### Table of maximum atomic spin moment, band gap on the k-point mesh and volume per atom for crystals that contain mercury

We calculate the maximum atomic spin moment, band gap on the k-point mesh and volume per atom of 8 crystals that contain mercury with PBE+U, using VASP, and collect the results in the table below. Zero stands for any gap under 0.1 eV.

\begin{tabular}{lrrr}
\hline
crystal & max. spin moment of an atom (μB) & gap on the k-point mesh (eV) & volume per atom (Å³) \\
\hline
Mn4Co3HgO12 (Im-3) & 3.8 & 0.00 & 10.3 \\
NiHgC2O6 (R-3) & 1.8 & 1.80 & 11.0 \\
Li2V3HgO8 (P-1) & 1.9 & 0.95 & 11.8 \\
Mn5HgO8 (F-43m) & 4.6 & 0.00 & 12.3 \\
V2HgPt2O8 (Fddd) & 0.0 & 0.66 & 14.5 \\
VAgHgF6 (P-31c) & 1.9 & 0.71 & 15.2 \\
Gd2Hg2Pt4As3 (I4\_1/amd) & 6.9 & 0.00 & 21.1 \\
Eu2MgHg2 (P4/mbm) & 6.8 & 0.00 & 31.1 \\
\hline
\end{tabular}

As a rule, where the maximum atomic spin moment is larger, the band gap on the k-point mesh is smaller. Compare Li2V3HgO8 with V2HgPt2O8: Li2V3HgO8 has the larger maximum atomic spin moment, 1.9 μB against 0.0 μB, while its band gap on the k-point mesh of 0.95 eV is larger than the 0.66 eV of V2HgPt2O8.